The table collects the calculated densities of states near the Fermi level of 11 crystals of three elements, obtained with PBEsol as implemented in FLEUR. The calculations were carried out on structures that had already been relaxed with r2SCAN. It should be kept in mind that the mean atomic mass follows from the formula and is not a calculated result.

```json
[
  {"crystal": "Nb2NiPt (P2/m)", "mean atomic mass (u)": 109.9, "DOS within 0.2 eV of the Fermi level (states/eV per atom)": 0.98},
  {"crystal": "ScNi2Sn (Heusler)", "mean atomic mass (u)": 70.3, "DOS within 0.2 eV of the Fermi level (states/eV per atom)": 0.65},
  {"crystal": "AlGaCo2 (P4/mmm)", "mean atomic mass (u)": 53.6, "DOS within 0.2 eV of the Fermi level (states/eV per atom)": 0.60},
  {"crystal": "Al3Co2Ag (P2/m)", "mean atomic mass (u)": 51.1, "DOS within 0.2 eV of the Fermi level (states/eV per atom)": 0.54},
  {"crystal": "Zr2PdSb3 (P-4m2)", "mean atomic mass (u)": 109.0, "DOS within 0.2 eV of the Fermi level (states/eV per atom)": 0.54},
  {"crystal": "TiNbCu2 (P4mm)", "mean atomic mass (u)": 67.0, "DOS within 0.2 eV of the Fermi level (states/eV per atom)": 0.54},
  {"crystal": "HfCo2Si2 (I4/mmm)", "mean atomic mass (u)": 70.5, "DOS within 0.2 eV of the Fermi level (states/eV per atom)": 0.51},
  {"crystal": "TaNb2N3 (P-3m1)", "mean atomic mass (u)": 68.1, "DOS within 0.2 eV of the Fermi level (states/eV per atom)": 0.45},
  {"crystal": "InAuSn (I4/mmm)", "mean atomic mass (u)": 143.5, "DOS within 0.2 eV of the Fermi level (states/eV per atom)": 0.45},
  {"crystal": "SrGa3Pd (Cmcm)", "mean atomic mass (u)": 80.6, "DOS within 0.2 eV of the Fermi level (states/eV per atom)": 0.31},
  {"crystal": "NbAl5Rh4 (P4/mmm)", "mean atomic mass (u)": 63.9, "DOS within 0.2 eV of the Fermi level (states/eV per atom)": 0.31}
]
```

A similar mean atomic mass does not imply a similar density of states near the Fermi level, as shown by Nb2NiPt (109.9 u, 0.98 states/eV per atom) and Zr2PdSb3 (109.0 u, 0.54 states/eV per atom). The mean atomic mass and the density of states near the Fermi level do not appear to be related in any systematic way here.